**Calculated density and formation energy for crystals of space group I4/m**

The table lists the density and formation energy of 9 crystals of space group I4/m, calculated with PET-OMAD-S in UPET. Mean atomic masses come from the chemical formulas, not from the calculations.

```json
[
  {"crystal": "TiW4", "mean atomic mass (u)": 157, "density (g/cm³)": 16.650, "formation energy (eV/atom)": -0.07},
  {"crystal": "Hf5CN4", "mean atomic mass (u)": 96, "density (g/cm³)": 13.821, "formation energy (eV/atom)": -1.80},
  {"crystal": "Ta5As4", "mean atomic mass (u)": 134, "density (g/cm³)": 12.271, "formation energy (eV/atom)": -0.56},
  {"crystal": "Hf5Te4", "mean atomic mass (u)": 156, "density (g/cm³)": 11.050, "formation energy (eV/atom)": -0.70},
  {"crystal": "Nb4N5", "mean atomic mass (u)": 49, "density (g/cm³)": 7.374, "formation energy (eV/atom)": -1.25},
  {"crystal": "La6GaIn8Ge", "mean atomic mass (u)": 118, "density (g/cm³)": 7.159, "formation energy (eV/atom)": -0.57},
  {"crystal": "Sb4N5", "mean atomic mass (u)": 62, "density (g/cm³)": 6.979, "formation energy (eV/atom)": 0.74},
  {"crystal": "YSc4N5", "mean atomic mass (u)": 34, "density (g/cm³)": 4.766, "formation energy (eV/atom)": -2.02},
  {"crystal": "Ti5S4", "mean atomic mass (u)": 41, "density (g/cm³)": 4.258, "formation energy (eV/atom)": -1.43}
]
```

Looking across the table, density and mean atomic mass mostly move together, a higher density usually meaning a higher mean atomic mass. Compare Hf5CN4 and Hf5Te4: Hf5CN4 has the higher density, 13.821 g/cm³ against 11.050 g/cm³, yet its mean atomic mass of 96 u is lower than the 156 u found for Hf5Te4. More room per atom explains why Hf5Te4 is less dense than Hf5CN4 despite its heavier atoms. The volume per atom is 23.42 Å³ for Hf5Te4 and 11.54 Å³ for Hf5CN4. Of all entries, TiW4 has the highest density, at 16.650 g/cm³, and Ti5S4 the lowest, at 4.258 g/cm³.